**Tabulated ionisation energy, surface energy and band gap of films that contain magnesium**

For 13 films that contain magnesium, the ionisation energy, surface energy and band gap were calculated with PBEsol in Quantum ESPRESSO. The results are given in the following table.

| crystal | crystal structure | film | ionisation energy (eV) | surface energy (J/m²) | band gap (eV) |
|---|---|---|---|---|---|
| MgSb2(010) | P2_1/m | 8.1 Å | 4.52 | 0.32 | 0.25 |
| Mg3Zn2O5(100) | C2/m | 13.0 Å | 4.20 | 2.57 | 0.26 |
| MgZnO2(100) | Pmmn | 7.5 Å | 4.77 | 1.96 | 0.63 |
| Mg2ZnHgSe4(010) | Cm | 10.5 Å | 5.88 | 0.34 | 1.64 |
| MgSnO2(010) | P2_1/m | 3.5 Å | 4.77 | 0.77 | 1.78 |
| MgZnTe2(11-20) | P3m1 | 8.8 Å | 5.61 | 0.29 | 2.25 |
| Mg4ZnO5(110) | I4/m | 18.9 Å | 4.80 | 1.69 | 2.55 |
| MgTa2O6(001) | P4_2/mnm | 18.4 Å | 7.46 | 2.24 | 2.72 |
| MgSiO3(001) | C2/m | 11.0 Å | 6.14 | 1.55 | 2.73 |
| MgO(10-10) | P6_3/mmc | 15.1 Å | 5.27 | 1.15 | 3.10 |
| Mg3ZnS4(11-20) | R-3m | 3.6 Å | 6.34 | 0.42 | 3.15 |
| ScAlMgO4(11-20) | R3m | 6.5 Å | 5.86 | 1.28 | 3.70 |
| Mg3H2Cl4(100) | I4/mmm | 14.6 Å | 7.34 | 0.17 | 3.95 |

- A tendency is apparent: where the band gap is larger, the ionisation energy is usually higher as well.
- One exception is ScAlMgO4(11-20), compared with MgTa2O6(001). Although the band gap of ScAlMgO4(11-20) is larger (3.70 eV against 2.72 eV), its ionisation energy (5.86 eV) is lower than that of MgTa2O6(001) (7.46 eV).
- The band gap ranges from 0.25 eV for MgSb2(010) to 3.95 eV for Mg3H2Cl4(100).